The following table contains the elastic constant C11 and elastic constant C12 of 12 crystals of three elements. None of the values are measured. They were obtained from calculations with r2SCAN in the unnamed code.

| crystal | structure | C11 (GPa) | C12 (GPa) |
|---|---|---|---|
| HfNbN2 | P-6m2 | 561.0 | 186.4 |
| ZrHf3N4 | P-6m2 | 542.3 | 151.2 |
| Zr4HfO10 | I4/m | 512.6 | 162.7 |
| TiCo2Si2 | I4/mmm | 309.5 | 136.3 |
| Mn2ZnO6 | P-31m | 306.8 | 130.2 |
| ZnAl2O4 | spinel | 306.0 | 166.2 |
| GaIn3O6 | R-3 | 304.6 | 135.4 |
| TaNbP2 | P-6m2 | 291.2 | 118.3 |
| Zr2SnC | P6_3/mmc | 245.9 | 68.9 |
| NaBiO3 | R3c | 196.8 | 65.1 |
| Al3AsP2 | P3m1 | 160.6 | 52.9 |
| In4As3P | P-43m | 86.8 | 47.2 |

Among the crystals in the table, HfNbN2 has the highest elastic constant C11, at 561.0 GPa, and In4As3P the lowest, at 86.8 GPa. In general, the elastic constant C12 is higher where the elastic constant C11 is higher, with some exceptions. The comparison of ZrHf3N4 with ZnAl2O4 runs against this pattern. Although ZrHf3N4 has a higher elastic constant C11 (542.3 GPa versus 306.0 GPa), its elastic constant C12 of 151.2 GPa is lower than that of ZnAl2O4 (166.2 GPa). The 3 crystals that contain hafnium have a mean elastic constant C11 of 538.6 GPa, compared with 245.4 GPa for the others.